Formation energy and volume per atom in a set of crystals that contain aluminium

This table covers 11 crystals that contain aluminium. For each crystal it gives the formation energy and volume per atom. The values come from calculations with MACE-MPA-0, run in MACE.

| crystal | structure | formation energy (eV/atom) | volume per atom (Å³) |
|---|---|---|---|
| AlGa2InP4 | P3m1 | -0.4001 | 22.314 |
| Al8Co3Cu3Pt2 | Pmm2 | -0.5450 | 12.829 |
| CrAl2N3 | Pmmn | -0.9201 | 8.509 |
| BaAl2B2O7 | R32 | -3.0036 | 15.285 |
| Al3In2Sb4As | Imm2 | -0.1723 | 30.855 |
| Al2Ga2SbAs3 | Pm | -0.3460 | 24.846 |
| YAl3Ni | Pnma | -0.6061 | 17.570 |
| AlMo4S8 | F-43m | -0.8475 | 18.131 |
| AlGa2InAs4 | P3m1 | -0.3389 | 25.109 |
| AlSb3As4 | Pmm2 | -0.0278 | 26.049 |
| Al2In3Sb5 | C2 | -0.1393 | 33.373 |

As a rule, a larger volume per atom goes with a higher formation energy in this table. AlMo4S8 and Al8Co3Cu3Pt2 go against this tendency. The volume per atom of AlMo4S8 is larger, at 18.131 Å³ against 12.829 Å³. Yet its formation energy is lower, at -0.8475 eV/atom against -0.5450 eV/atom. Consider the 4 crystals that contain antimony. Their formation energy has a mean of -0.1714 eV/atom. The other crystals have a mean formation energy of -0.9516 eV/atom. AlSb3As4 has the highest formation energy in the table, at -0.0278 eV/atom. BaAl2B2O7 has the lowest, at -3.0036 eV/atom.